## Maximum gap near the Fermi level and distance to the site's neighbours of tin-doped crystals

The following table contains calculated maximum gap near the Fermi level and distance to the site's neighbours for 11 tin-doped crystals. The calculations used PBE as implemented in the unnamed plane-wave code.

| crystal | crystal structure | defect | max. gap near the Fermi level (eV) | mean distance to neighbours (Å) |
|---|---|---|---|---|
| InGeBiTe4 | – | Sn-doped, sheet, cell of 28 atoms | 0.281 | 3.1322 |
| AlGa2As3 | Imm2 | Sn-doped, cell of 30 atoms | 0.462 | 2.6762 |
| Al5Sb2As2P | Cm | Sn-doped, cell of 30 atoms | 0.448 | 2.6592 |
| AlInP2 | P3m1 | Sn-doped, cell of 32 atoms | 0.386 | 2.6191 |
| YScInN3 | Imm2 | Sn-doped, cell of 54 atoms | 1.213 | 2.3279 |
| AlGaGeO5 | Pc | Sn-doped, cell of 32 atoms | 2.301 | 2.1829 |
| In2O3 | Pbca | Sn-doped, cell of 40 atoms | 0.584 | 2.1318 |
| KSbO3 | R-3 | Sn-doped, cell of 40 atoms | 2.512 | 2.1036 |
| V3Bi3N8 | Pm | Sn-doped, cell of 28 atoms | 0.680 | 2.0814 |
| Ca2In2O5 | Ima2 | Sn-doped, cell of 36 atoms | 0.771 | 2.0588 |
| MgGa2O4 | Imma | Sn-doped, cell of 56 atoms | 2.010 | 2.0525 |

The distance to the site's neighbours ranges from 2.0525 Å for Sn-doped MgGa2O4 to 3.1322 Å for Sn-doped InGeBiTe4. Where the distance to the site's neighbours is larger, the maximum gap near the Fermi level is mostly smaller.

Sn-doped AlGaGeO5 departs from this tendency: its distance to the site's neighbours is larger than that of Sn-doped V3Bi3N8 (2.1829 Å against 2.0814 Å), yet its maximum gap near the Fermi level is larger (2.301 eV against 0.680 eV). Another exception concerns Sn-doped AlGa2As3 and Sn-doped AlInP2. The distance to the site's neighbours of Sn-doped AlGa2As3, 2.6762 Å, is larger than that of Sn-doped AlInP2, 2.6191 Å, yet the maximum gap near the Fermi level of Sn-doped AlGa2As3, 0.462 eV, is larger than that of Sn-doped AlInP2, 0.386 eV. The 5 crystals that contain oxygen have a mean distance to the site's neighbours of 2.1059 Å, the others a mean of 2.5827 Å. The distance to the site's neighbours of Sn-doped V3Bi3N8 (2.0814 Å) is close to that of Sn-doped MgGa2O4 (2.0525 Å). Their maximum gap near the Fermi level, however, differs clearly, at 0.680 eV and 2.010 eV.